## Results for point defects in crystals that contain iron: maximum atomic spin moment and defect formation energy

The table lists the maximum atomic spin moment and defect formation energy of 13 point defects in crystals that contain iron. I calculated all values with PBE in GPAW.

| crystal | crystal structure | defect | max. spin moment of an atom (μB) | defect formation energy (eV) |
|---|---|---|---|---|
| FeSi | P2_13 | Si-on-Fe antisite, cell of 32 atoms | 0.452 | 0.8 |
| Fe4O3F5 | Amm2 | O vacancy (site 2 of 3), cell of 23 atoms | 3.636 | 3.3 |
| Mn2FeIr | Heusler | Ir vacancy, cell of 31 atoms | 2.850 | 2.2 |
| AlFe2B2 | Cmmm | Al vacancy, cell of 24 atoms | 1.282 | 2.3 |
| Ba2TaFeO6 | P4/mmm | Ba vacancy, cell of 29 atoms | 3.642 | 6.2 |
| FeGe | P6/mmm | Ge vacancy (site 2 of 2), cell of 35 atoms | 1.557 | 1.7 |
| Lu2Al3Fe | R-3m | Lu vacancy, cell of 23 atoms | 2.057 | 2.2 |
| RbFeTe2 | C2/c | Te vacancy, cell of 31 atoms | 2.895 | 1.6 |
| ScFeBi2O6 | R3 | Bi vacancy (site 1 of 2), cell of 29 atoms | 3.866 | 3.7 |
| ScFeO3 | R3c | Fe-on-Sc antisite, cell of 40 atoms | 3.772 | 5.8 |
| CrFeO3 | R-3 | Cr vacancy, cell of 39 atoms | 3.768 | 4.6 |
| Fe2Co21B6 | Fm-3m | B interstitial, cell of 30 atoms | 2.842 | -0.1 |
| Fe3N | P6_322 | N interstitial, cell of 25 atoms | 2.119 | 0.7 |

The defect formation energy and the maximum atomic spin moment tend to move together in this set: crystals with a higher defect formation energy usually have a larger maximum atomic spin moment. An exception to this is the Al vacancy in AlFe2B2. Its defect formation energy (2.3 eV) is higher than that of the Te vacancy in RbFeTe2 (1.6 eV), yet its maximum atomic spin moment (1.282 μB) is smaller than the 2.895 μB of the Te vacancy in RbFeTe2.

I found a further exception in the Ba vacancy in Ba2TaFeO6 and the Bi vacancy in ScFeBi2O6. The defect formation energy of the Ba vacancy in Ba2TaFeO6 is higher (6.2 eV versus 3.7 eV for the Bi vacancy in ScFeBi2O6), but its maximum atomic spin moment is smaller than that of the Bi vacancy in ScFeBi2O6 (3.642 μB versus 3.866 μB). Crystals that contain oxygen (5 of them) average 3.737 μB in maximum atomic spin moment, while the others average 2.007 μB. The defects are neutral, and their energies are for atoms exchanged with the pure elements.